**Calculated maximum gap near the Fermi level and distance to the site's neighbours for point defects in crystals that contain cadmium**

The table summarizes the maximum gap near the Fermi level and distance to the site's neighbours computed for 11 point defects in crystals that contain cadmium, using the PBEsol method as implemented in VASP 6.6.1.

```
crystal     crystal structure                      defect  max. gap near the Fermi level (eV)  mean distance to neighbours (Å)
Mg6CdO7                  R-3m                    4.76% Cl                                2.12                            2.392
CdZnS2                   P3m1                     12.5% I                                1.12                            2.926
MgCd2Te3                 Imm2  Ga-doped, cell of 30 atoms                                0.84                            2.755
MgZn2CdSe4                 Pm                    12.5% Ga                                0.80                            2.565
CaCd2P2                 P-3m1                     8.33% S                                0.71                            2.856
CdTe                 wurtzite                    12.5% Al                                0.61                            2.713
CdP2                   I4_122  Cu-doped, cell of 24 atoms                                0.61                            2.362
Cd3HgS4                 P-43m  Ga-doped, cell of 32 atoms                                0.61                            2.324
ZnCd6Te7                   Cm                    8.33% In                                0.51                            2.908
ZnCdTe2                  P3m1  Sb-doped, cell of 36 atoms                                0.48                            2.722
Cd2TeSe                   R3m  Zn-doped, cell of 28 atoms                                0.21                            2.573
```

The upper end of the distance to the site's neighbours range is occupied by CdZnS2 with 12.5% I (2.926 Å) and the lower end by Ga-doped Cd3HgS4 (2.324 Å). No clear relation between maximum gap near the Fermi level and distance to the site's neighbours is apparent in this set. Averaged over the 4 crystals that contain zinc, the distance to the site's neighbours amounts to 2.780 Å. The average over the rest of the table is 2.568 Å.